**Defect formation energy, outward shift of the neighbours and maximum shift of a host atom of point defects in crystals that contain selenium**

Below, the defect formation energy, outward shift of the neighbours and maximum shift of a host atom of 12 point defects in crystals that contain selenium are shown. These values were obtained from SevenNet-l3i5+D3(BJ) calculations in SevenNet.

```
crystal      crystal structure                                                                  defect  defect formation energy (eV)  mean outward shift of neighbours (Å)  max. shift of a host atom (Å)
HfSe2                CdI2 type  Hf vacancy, +1.5% biaxial strain in the (0001) plane, cell of 26 atoms                         6.152                                  0.05                           1.08
W4Se5S3                     Cm                               S vacancy (site 3 of 3), cell of 23 atoms                         3.237                                  0.02                           0.14
Hf4TiSe10                P-3m1                                            Ti vacancy, cell of 59 atoms                         4.610                                  0.02                           0.95
WMoSe2S2                    Pm               Mo-on-W antisite (next to 4 S and 2 Se), cell of 24 atoms                        -0.208                                  0.00                           0.01
MoSe2                 P6_3/mmc                                            Mo vacancy, cell of 23 atoms                         3.608                                 -0.06                           0.06
WMoSe3S                   P3m1                                             W vacancy, cell of 23 atoms                         3.006                                 -0.08                           0.08
Mo4Se7S                   P3m1                              Mo vacancy (site 2 of 4), cell of 35 atoms                         3.577                                 -0.08                           0.09
YGaSe3                    P3m1                             Se vacancy (next to 3 Ga), cell of 34 atoms                         2.821                                 -0.14                           0.95
GaIn3Te2Se2               P3m1                      In-on-Te antisite (next to 3 In), cell of 32 atoms                         1.269                                 -0.18                           0.20
GaInSeS                      –                                      S vacancy, sheet, cell of 35 atoms                         1.634                                 -0.20                           0.24
InSe                       R3m                              Se vacancy (site 2 of 2), cell of 27 atoms                         2.013                                 -0.24                           0.28
Se                      P3_121  Se vacancy, −0.8% biaxial strain in the (0001) plane, cell of 26 atoms                         0.847                                 -0.62                           0.66
```

In most cases, a higher defect formation energy goes with a larger outward shift of the neighbours. Exceptions may occur. Against this tendency, the outward shift of the neighbours of the Se vacancy in YGaSe3 (-0.14 Å) is smaller than that of the Mo-on-W antisite in WMoSe2S2 (0.00 Å), although the Se vacancy in YGaSe3 has a higher defect formation energy (2.821 eV against -0.208 eV). The Mo vacancy in MoSe2 and the S vacancy in W4Se5S3 form a further exception. Defect formation energy: 3.608 eV for the Mo vacancy in MoSe2, 3.237 eV for the S vacancy in W4Se5S3. So the higher defect formation energy belongs to the Mo vacancy in MoSe2. Outward shift of the neighbours: -0.06 Å for the Mo vacancy in MoSe2, 0.02 Å for the S vacancy in W4Se5S3. Against the tendency, the outward shift of the neighbours of the Mo vacancy in MoSe2 is smaller. The defect formation energy ranges from -0.208 eV for the Mo-on-W antisite in WMoSe2S2 to 6.152 eV for the Hf vacancy in HfSe2.